## Table of elastic constant C44, elastic constant C12, elastic constant C11 and minimum optical phonon frequency for crystals that contain copper

The following table gives calculated values of elastic constant C44, elastic constant C12, elastic constant C11 and minimum optical phonon frequency for 10 crystals that contain copper. All calculations used MACE-MPA-0 and were run in MACE.

<table>
<tr><th>crystal</th><th>C44 (GPa)</th><th>C12 (GPa)</th><th>C11 (GPa)</th><th>min. optical phonon at Γ (cm⁻¹)</th></tr>
<tr><td>Lu2CuO4 (I4/mmm)</td><td>16.8</td><td>166</td><td>305.41</td><td>41.8</td></tr>
<tr><td>Mn5CuSe6 (R-3)</td><td>17.3</td><td>48</td><td>84.79</td><td>36.2</td></tr>
<tr><td>Cu4GeP10 (R3m)</td><td>28.7</td><td>24</td><td>94.04</td><td>75.7</td></tr>
<tr><td>Al2CuAgO4 (P-6m2)</td><td>35.1</td><td>88</td><td>278.95</td><td>70.3</td></tr>
<tr><td>Al3Cu4 (R-3m)</td><td>37.8</td><td>89</td><td>161.39</td><td>52.9</td></tr>
<tr><td>Al3NiCu2 (P-3m1)</td><td>38.5</td><td>110</td><td>232.23</td><td>101.6</td></tr>
<tr><td>Fe3Cu3Sb2 (P-4m2)</td><td>48.6</td><td>96</td><td>163.16</td><td>73.6</td></tr>
<tr><td>V7Cu (Im-3m)</td><td>52.9</td><td>134</td><td>227.63</td><td>110.0</td></tr>
<tr><td>Al2NiCuRu2 (P4mm)</td><td>112.2</td><td>149</td><td>261.51</td><td>65.7</td></tr>
<tr><td>Co3Cu (P4/mmm)</td><td>124.7</td><td>77</td><td>308.85</td><td>134.8</td></tr>
</table>

The highest minimum optical phonon frequency in the table belongs to Co3Cu, with 134.8 cm⁻¹. The lowest belongs to Mn5CuSe6, with 36.2 cm⁻¹. As a rule, though not without exception, a crystal with a higher minimum optical phonon frequency also has a higher elastic constant C44. Compare Cu4GeP10 and Al2NiCuRu2: the minimum optical phonon frequency is 75.7 cm⁻¹ for Cu4GeP10 and 65.7 cm⁻¹ for Al2NiCuRu2, so Cu4GeP10 has the higher minimum optical phonon frequency. Its elastic constant C44, however, is lower: 28.7 GPa against 112.2 GPa.